The density, volume per atom and density of states near the Fermi level below are computed values. We got them with PBEsol in VASP, for 11 crystals that contain carbon. The mean atomic mass is here for reference. It's fixed by the formula, not computed.

```
crystal	structure	mean atomic mass (u)	density (g/cm³)	volume per atom (Å³)	DOS within 0.2 eV of the Fermi level (states/eV per atom)
Si5Ge2C3	I-4m2	32.17	3.880	13.768	0.2
Si4GeSnC4	P3m1	35.17	4.473	13.058	0.2
Ti3GeSnC3	P4/mmm	46.37	6.160	12.500	0.3
TiMoC	I4_1md	51.94	6.830	12.629	0.7
Co6GeSnC2	P4/mmm	56.90	9.012	10.484	0.9
Nb4WC5	R-3m	61.55	9.426	10.843	0.4
HfVCN	I-4m2	63.86	10.195	10.402	0.4
TiWPC	R3m	68.67	9.146	12.469	0.5
SiSn2C	P2_1/m	69.38	5.480	21.023	0.1
Ta4WC5	C2/m	96.77	14.848	10.822	0.3
Ta2CN	Imm2	96.98	14.693	10.960	0.5
```

Now compare the volume per atom with the density. A larger volume per atom mostly comes with a lower density. The trend isn't perfect. Compare Ta2CN with Co6GeSnC2. Volume per atom: 10.960 Å³ and 10.484 Å³. Density: 14.693 g/cm³ and 9.012 g/cm³. So Ta2CN has the larger volume per atom, but its density is higher. Ta2CN is denser than Co6GeSnC2, although each atom in Ta2CN takes more space. The reason is the mean atomic mass: 96.98 u for Ta2CN, 56.90 u for Co6GeSnC2. Density is that mass over the volume per atom. Put Ta4WC5 and HfVCN side by side as well. Volume per atom: 10.822 Å³ for Ta4WC5, 10.402 Å³ for HfVCN. So Ta4WC5 is the one with the larger volume per atom. Density: 14.848 g/cm³ for Ta4WC5, 10.195 g/cm³ for HfVCN. Here the density of Ta4WC5 is the higher one. Why is Ta4WC5 denser than HfVCN? Its volume per atom is larger, after all. The answer is mass. The mean atomic mass of Ta4WC5 is 96.77 u, against 63.86 u for HfVCN. Density is mean atomic mass over volume per atom. So the heavier atoms win. For the volume per atom, the two ends are SiSn2C at 21.023 Å³ and HfVCN at 10.402 Å³. Average the volume per atom over the 3 crystals that contain silicon. You get 15.950 Å³. Over the rest, 11.389 Å³. The volume per atom of Nb4WC5 is 10.843 Å³. For Ta2CN it's 10.960 Å³. Almost the same. But the density is 9.426 g/cm³ for one and 14.693 g/cm³ for the other.